For 11 crystals of two elements, the table gives the shear modulus, elastic constant C12 and volume per atom as calculated with vdW-DF-C09. The calculations were run in SIESTA 5.4.2.

| crystal | structure | shear modulus (GPa) | C12 (GPa) | volume per atom (Å³) |
|---|---|---|---|---|
| MgSe | zinc blende | 15.8 | 41.22 | 26.83 |
| Li3Bi | Fm-3m | 24.7 | 24.39 | 18.95 |
| Li3Sb | Fm-3m | 28.7 | 28.03 | 17.56 |
| AlP | wurtzite | 42.6 | 58.12 | 20.88 |
| In2Te5 | I4/m | 13.7 | 13.43 | 33.60 |
| Li2Se | antifluorite | 25.6 | 13.37 | 18.04 |
| FeNi3 | Cu3Au type | 100.3 | 183.01 | 10.65 |
| BP | wurtzite | 156.7 | 63.58 | 11.90 |
| K2Se | antifluorite | 8.2 | 12.41 | 36.48 |
| InP | wurtzite | 29.6 | 48.07 | 26.04 |
| GaP | wurtzite | 49.1 | 51.35 | 20.68 |

On the whole, the elastic constant C12 tends to be higher where the shear modulus is higher. Compare Li2Se and MgSe: the shear modulus is higher for Li2Se (25.6 GPa, against 15.8 GPa), but the elastic constant C12 is lower (13.37 GPa, against 41.22 GPa).